### Sheets that contain cadmium: energy above the bulk, layer spacing and mean nearest-neighbour distance

This entry holds the energy above the bulk, layer spacing and mean nearest-neighbour distance of 7 sheets that contain cadmium, as calculated with rVV10 in the unnamed plane-wave code.

```
crystal	form	energy above the bulk (J/m²)	layer spacing (Å)	mean nearest-neighbour distance (Å)
CdAgSb3	3 layers	0.560	8.52	2.94
CdPbTe2	3 layers	1.100	8.50	2.93
CdGeSe3	3 layers	0.581	8.77	2.72
CdFeBr4	2 layers	0.281	6.21	2.69
CdSnSeS	2 layers	0.391	7.95	2.64
CdNiCl4	2 layers	0.280	5.70	2.48
Cd2AsPSe6	4 layers	0.373	6.72	2.41
```

Crystals with a higher energy above the bulk tend to have a larger layer spacing as well, though not in every case. CdPbTe2 and CdAgSb3 go against this tendency. CdPbTe2 has the higher energy above the bulk (1.100 J/m² against 0.560 J/m²), yet its layer spacing is smaller (8.50 Å against 8.52 Å). The highest energy above the bulk in the table belongs to CdPbTe2 (1.100 J/m²), the lowest to CdNiCl4 (0.280 J/m²).